Using VASP 6.6.1 with PBEsol, we calculated the mean nearest-neighbour distance, maximum zone-centre phonon frequency without LO shift and refractive index of 15 crystals that contain titanium. Here are the numbers.

```
crystal     structure  mean nearest-neighbour distance (Å)  max. phonon at Γ, no LO shift (cm⁻¹)  long-wavelength refractive index
HfTiO4         Pmc2_1                                 1.89                                 979.8                              1.92
Mg2TiGeO6          R3                                 1.90                                 693.9                              2.07
TiO2           P6_422                                 1.81                                 975.2                              1.91
MgTiO3            R3m                                 1.87                                 718.7                              2.26
HfTiPb2O6        I4mm                                 2.06                                 812.5                              2.63
SrTiO3            R3c                                 2.05                                 820.7                              2.50
BaTi2PbO6        I4mm                                 2.04                                 785.9                              2.59
HfTiO4        P-42_1m                                 1.97                                 800.6                              2.48
TiGeO3           Amm2                                 1.85                                 674.4                              2.62
SrTi2PbO6        Amm2                                 2.02                                 719.5                              2.60
Sr2TiSnO6        I4/m                                 2.09                                 783.8                              2.23
Ba2TiSnO6        P4mm                                 2.14                                 720.6                              2.27
K2TiCl6         Fm-3m                                 2.58                                 332.7                              1.89
BaSrZrTiO6      F-43m                                 2.16                                 805.4                              2.35
Hf3TiO8          Immm                                 2.01                                 804.3                              2.33
```

Comparing the refractive index with the mean nearest-neighbour distance across the table shows no clear pattern. The 3 crystals that contain lead have a mean refractive index of 2.61, compared with 2.24 for the others. These results do not tell us which of the crystals can be made. Some of them exist only on paper.